This table gives calculated formation energy, density and volume per atom for 13 crystals of space group C222. The method is PBEsol, and the program is VASP 6.6.1. The mean atomic mass in the table follows from the formula alone and needs no calculation.

```
crystal	mean atomic mass (u)	formation energy (eV/atom)	density (g/cm³)	volume per atom (Å³)
Zn2CdTe3	104.33	-0.277	6.5	26.805
TiAl8Au3	71.22	-0.168	6.8	17.361
Mg4Sc2NbVSb4	68.17	-0.099	5.4	20.944
TiTa2Si6	64.25	-0.625	7.5	14.152
Al8CoNiIr2	59.83	-0.534	6.7	14.897
ZrTiSi3Ge	49.33	-0.603	5.3	15.468
Ti2TaVSi8	46.03	-0.620	5.6	13.576
TiNb2Si6	44.69	-0.675	5.2	14.192
ZrNb3O8	41.49	-2.777	5.6	12.261
Ti2Al6Mo	39.29	-0.154	4.1	15.963
WSi2O6	37.33	-2.317	4.1	15.257
TiV2Si6	35.36	-0.616	4.6	12.888
Si11Ge	31.80	0.190	3.5	15.287
```

The formation energy and the volume per atom tend to rise together: a higher formation energy usually comes with a larger volume per atom. TiV2Si6 and WSi2O6 go against the tendency. With −0.616 eV/atom against −2.317 eV/atom, the formation energy of TiV2Si6 is higher, while its volume per atom, 12.888 Å³, is smaller than that of WSi2O6, 15.257 Å³.